**Densities of states near the Fermi level of crystals of four elements from calculation**

For 11 crystals of four elements, we calculated the densities of states near the Fermi level with LDA, using ABINIT. The results are given below. The geometries entering these calculations had been relaxed with r2SCAN. Mean atomic masses are obtained from the formula and are not results of the calculations.

```
crystal,mean atomic mass (u),DOS within 0.2 eV of the Fermi level (states/eV per atom)
GaInSb2N4 (Pm),60.5,0.10
AlGaAsN (R3m),46.4,0.13
TaCrAlC (P-3m1),68.0,0.47
ZrHfW2C4 (C2/m),85.7,0.29
ZrHfTiN3 (P3m1),59.9,0.35
V2SiAs2S2 (P-6m2),49.1,0.59
TaNbVN3 (P3m1),61.1,0.61
Si3Ge3PbC (P3m1),65.2,0.13
BaAl2SnO6 (P4/mmm),40.6,0.24
GaBSbAs (Pmm2),69.3,0.05
TiTaMoC3 (P3m1),60.1,0.41
```

The density of states near the Fermi level and the mean atomic mass show no clear relation in this set. Values of the density of states near the Fermi level lie between 0.05 states/eV per atom, for GaBSbAs, and 0.61 states/eV per atom, for TaNbVN3.